### Calculated distance to the site's neighbours and change in volume per atom of iron-doped crystals

This table holds the distance to the site's neighbours and change in volume per atom that I calculated for 13 iron-doped crystals. The calculations were done with MACE-MPA-0 in MACE 0.3.16.

| crystal | crystal structure | defect | mean distance to neighbours (Å) | change in volume (%) |
|---|---|---|---|---|
| SiC | P6_3mc | Fe-doped, cell of 32 atoms | 1.934 | -0.20 |
| MnSiO4 | Cmmm | Fe-doped, cell of 36 atoms | 1.952 | 0.92 |
| Ba2SrTi3O9 | P3m1 | Fe-doped, cell of 30 atoms | 1.975 | -0.65 |
| InN | zinc blende | Fe-doped, cell of 32 atoms | 2.016 | -1.96 |
| SnO2 | P4_2/mnm | Fe-doped, cell of 24 atoms | 2.039 | -1.86 |
| CoNiSi4 | Pmmn | Fe-doped, cell of 24 atoms | 2.328 | 0.10 |
| InCuSe2 | I-42d | Fe-doped, cell of 32 atoms | 2.445 | -1.93 |
| MnCo2Ge | Heusler | Fe-doped, cell of 32 atoms | 2.466 | 0.01 |
| ThRu2 | I4_1/amd | Fe-doped, +1% biaxial strain in the (001) plane, cell of 24 atoms | 2.628 | -0.51 |
| V6CoIr | Pm-3 | Fe-doped, cell of 32 atoms | 2.631 | -0.19 |
| Ni3Pt2 | C2/m | Fe-doped, cell of 30 atoms | 2.635 | 0.30 |
| Re | hcp | Fe-doped, cell of 36 atoms | 2.741 | -0.89 |
| TaWMo2 | Heusler | Fe-doped, cell of 32 atoms | 2.747 | -0.68 |

The largest change in volume per atom in the table belongs to Fe-doped MnSiO4 (0.92 %), the smallest to Fe-doped InN (-1.96 %). Within this set, the change in volume per atom does not follow the distance to the site's neighbours in any recognizable manner.

The mean change in volume per atom is 0.27 % for the 3 crystals that contain silicon and -0.84 % for those that do not. With distances to the site's neighbours of 1.952 Å and 1.975 Å, Fe-doped MnSiO4 and Fe-doped Ba2SrTi3O9 are nearly alike in this respect, but not in change in volume per atom, which is 0.92 % and -0.65 %.